# Comparing elastic constant C44 and bulk modulus in crystals that contain aluminium

Each row is one of 12 crystals that contain aluminium, with its elastic constant C44 and bulk modulus as calculated with PBEsol in the unnamed code.

| crystal | C44 (GPa) | bulk modulus (GPa) |
|---|---|---|
| AlCu2 (I4/mmm) | 106.8 | 146.15 |
| MnAl (P4/mmm) | 135.3 | 147.11 |
| ScAlInN3 (P-3m1) | 121.4 | 212.68 |
| Lu2ScAlO6 (P-6m2) | 100.4 | 178.52 |
| Sc5AlN6 (P-3m1) | 152.9 | 218.52 |
| YAlCO (P6_3mc) | 107.8 | 161.77 |
| Y3Mg2Al (P-3m1) | 27.1 | 51.75 |
| Hf2Al3Rh (R-3m) | 92.8 | 150.27 |
| AlAg (NiAs type) | 33.9 | 104.57 |
| Al3Co2 (P-3m1) | 81.8 | 150.02 |
| BaAlGa (P-6m2) | 25.0 | 39.80 |
| Ti4Al5Ag (P4/mmm) | 98.6 | 119.05 |

If we look down the elastic constant C44 column, Sc5AlN6 has the highest elastic constant C44, 152.9 GPa, while BaAlGa has the lowest elastic constant C44, 25.0 GPa. Most of the time, the crystal with the higher elastic constant C44 is also the one with the higher bulk modulus.

Take MnAl and Lu2ScAlO6, though. The elastic constant C44 of MnAl is higher, 135.3 GPa to 100.4 GPa, but its bulk modulus, at 147.11 GPa, is lower than the 178.52 GPa of Lu2ScAlO6. The 3 crystals that contain scandium have a mean elastic constant C44 of 124.9 GPa, and the rest a mean of 78.8 GPa.